## Crystals of space group Immm compared by density of states near the Fermi level and formation energy

Calculations with PBEsol, run in GPAW, supplied the density of states near the Fermi level and formation energy of the 15 crystals of space group Immm collected in the table below. The mean atomic mass does not come from the calculations at all but simply from the composition in the formula.

```
crystal    mean atomic mass (u)  DOS within 0.2 eV of the Fermi level (states/eV per atom)  formation energy (eV/atom)
Pt4Ru                     176.3                                                      1.302                      0.0051
Nb3V2CN4                   44.9                                                      0.498                     -1.0542
TiNbSi2                    49.2                                                      0.484                     -0.5325
BaY2PdO5                   55.7                                                      0.480                     -2.5625
BaY2PtO5                   65.6                                                      0.456                     -2.4420
Ba2BiSb2                  145.4                                                      0.438                     -0.8694
V3B4                       28.0                                                      0.410                     -0.8584
Hf2Nb2WN5                  79.7                                                      0.405                     -1.2303
Sc3CoC4                    30.2                                                      0.381                     -0.5518
Ti2NbCN2                   38.1                                                      0.366                     -1.4282
Hf2Ti3N5                   57.1                                                      0.359                     -1.8714
TiTa2C3                    74.3                                                      0.302                     -0.8059
ZrTa2C3                    81.5                                                      0.288                     -0.7942
HfTa2C3                    96.1                                                      0.277                     -0.8070
Hf3Ti2C5                   69.1                                                      0.146                     -0.9104
```

The density of states near the Fermi level and the mean atomic mass show no clear connection in this table. When only one element changes, down a group of the periodic table, the density of states near the Fermi level drops each time: TiTa2C3 0.302 states/eV per atom, ZrTa2C3 0.288 states/eV per atom, HfTa2C3 0.277 states/eV per atom.